Volume per atom, band gap and density of states near the Fermi level across crystals of space group R-3m that contain nitrogen, computed values

This report covers 10 crystals of space group R-3m that contain nitrogen. Their volume per atom, band gap and density of states near the Fermi level were obtained from LAK calculations carried out with VASP.

| crystal | volume per atom (Å³) | band gap (eV) | DOS within 0.2 eV of the Fermi level (states/eV per atom) |
|---|---|---|---|
| ZrTi4N5 | 10.296 | 0.00 | 0.420 |
| Ca2N | 24.308 | 0.00 | 0.259 |
| Sr2N | 30.420 | 0.00 | 0.287 |
| Zr3TiN4 | 11.753 | 0.00 | 0.343 |
| Ta2Nb3N5 | 11.033 | 0.00 | 0.450 |
| Zr5C2N3 | 12.792 | 0.00 | 0.239 |
| Mo2N | 12.380 | 0.00 | 0.540 |
| ZrTiN2 | 11.095 | 0.00 | 0.377 |
| Zr2Nb2CN3 | 11.941 | 0.00 | 0.347 |
| Zr4C3N | 13.143 | 0.00 | 0.144 |

If you compare two crystals from the table, the one with the larger volume per atom usually has the lower density of states near the Fermi level. Compare Mo2N with ZrTiN2. Although Mo2N has a larger volume per atom (12.380 Å³ versus 11.095 Å³), its density of states near the Fermi level is higher (0.540 states/eV per atom versus 0.377 states/eV per atom).

Likewise, Sr2N has a larger volume per atom than Zr5C2N3 (30.420 Å³ and 12.792 Å³), whereas its density of states near the Fermi level, 0.287 states/eV per atom, is higher than the 0.239 states/eV per atom of Zr5C2N3. Of the crystals in the table, 6 contain zirconium. Their mean volume per atom is 11.837 Å³, while the others have a mean of 19.535 Å³. The largest volume per atom belongs to Sr2N (30.420 Å³), the smallest volume per atom to ZrTi4N5 (10.296 Å³).